All entries in the table come from MACE-MPA-0 calculations in MACE 0.3.16 and give the distance to the site's neighbours and change in volume per atom of 12 vanadium-doped crystals that contain nitrogen.

| crystal | crystal structure | defect | mean distance to neighbours (Å) | change in volume (%) |
|---|---|---|---|---|
| ZrN | rock salt | V-doped, cell of 32 atoms | 2.2521 | -1.32 |
| Hf3TiN4 | C2/m | V-doped, +1.5% biaxial strain in the (010) plane, cell of 32 atoms | 2.2443 | -0.73 |
| HfN | rock salt | V-doped, cell of 32 atoms | 2.2409 | -1.01 |
| TiNb2N3 | Cmcm | V-doped, cell of 24 atoms | 2.1716 | -0.46 |
| Hf2Nb3WN6 | P3m1 | V-doped, cell of 48 atoms | 2.1656 | -0.52 |
| TiMoN2 | P3m1 | V-doped, cell of 32 atoms | 2.1615 | -0.58 |
| ScN | rock salt | V-doped, cell of 32 atoms | 2.1603 | -2.15 |
| ZrHfTi2N4 | Cmmm | V-doped, cell of 32 atoms | 2.1490 | -1.79 |
| NbMoN2 | P-6m2 | V-doped, cell of 36 atoms | 2.1279 | -0.55 |
| MoN2 | P6_3/mmc | V-doped, cell of 24 atoms | 2.1030 | -1.39 |
| Hf2SN2 | P-3m1 | V-doped, cell of 30 atoms | 1.8987 | -0.92 |
| Si3N4 | P6_3/m | V-doped, cell of 28 atoms | 1.8233 | 1.79 |

The largest distance to the site's neighbours in the table belongs to V-doped ZrN (2.2521 Å), the smallest distance to the site's neighbours to V-doped Si3N4 (1.8233 Å). Knowing the change in volume per atom of a crystal here says little about its distance to the site's neighbours.